Table of distance to the site's neighbours and change in volume per atom for point defects in crystals that contain lead

The distance to the site's neighbours and change in volume per atom given here for 9 point defects in crystals that contain lead are results of PET-OMAD-S calculations carried out with UPET.

| crystal | crystal structure | defect | mean distance to neighbours (Å) | change in volume (%) |
|---|---|---|---|---|
| CdPbTe2 | R-3m | Li-doped, cell of 28 atoms | 3.050 | -2.15 |
| GePb | zinc blende | 6.25% Al | 2.510 | -1.80 |
| SnPb3O6 | R-3 | As-doped, cell of 40 atoms | 1.907 | -1.19 |
| PdPb2 | I4/mcm | Sn-doped, cell of 24 atoms | 3.368 | -0.57 |
| NaPb3 | Cu3Au type | 4.17% In | 3.404 | -0.47 |
| Pb6SeS5 | C2/m | 5.56% Bi | 2.861 | -0.27 |
| CdPbSe2 | R-3m | Bi-doped, cell of 28 atoms | 2.959 | 0.00 |
| Sn4Pb2Te3Se3 | P2/m | Bi-doped, cell of 24 atoms | 3.051 | 0.57 |
| SiGePbC | R3m | 25% N | 1.767 | 1.32 |

Among the crystals listed, the change in volume per atom is largest for SiGePbC with 25% N at 1.32 % and smallest for Li-doped CdPbTe2 at -2.15 %. No clear relation between the distance to the site's neighbours and the change in volume per atom is seen in this table. A similar distance to the site's neighbours does not imply a similar change in volume per atom: Li-doped CdPbTe2 and Bi-doped Sn4Pb2Te3Se3 have 3.050 Å and 3.051 Å but -2.15 % and 0.57 %.